## Calculated ionisation energy and electron affinity of films that contain oxygen

Each of the 9 films that contain oxygen in the table was calculated with PBE in Quantum ESPRESSO, and the columns give the resulting ionisation energy and electron affinity.

```
crystal        crystal structure    film  ionisation energy (eV)  electron affinity (eV)
GeO2(001)               P4_12_12  11.0 Å                   8.093                   6.037
LuTaO4(010)                   Pc   5.1 Å                   7.466                   3.549
SnO2(0001)                P3_121  12.8 Å                   7.380                   5.936
ZrSiO4(001)               I4_1/a  10.6 Å                   7.373                   3.409
TiWO5(100)                Pmn2_1   5.7 Å                   7.095                   5.202
TiZnO3(0001)                 R-3   9.4 Å                   6.406                   3.203
La2O3(0001)                P-3m1   6.2 Å                   5.613                   1.786
AlAgO2(11-20)               R-3m   5.8 Å                   5.353                   3.878
Ba2PbO4(001)              I4/mmm   6.7 Å                   3.754                   2.306
```

- Of all entries, GeO2(001) has the largest electron affinity, 6.037 eV, and La2O3(0001) the smallest, 1.786 eV.
- In this table, electron affinity and ionisation energy tend to rise together.
- The tendency does not hold for TiWO5(100) and LuTaO4(010). With 5.202 eV against 3.549 eV, TiWO5(100) leads in electron affinity, while its ionisation energy of 7.095 eV is lower than the 7.466 eV of LuTaO4(010).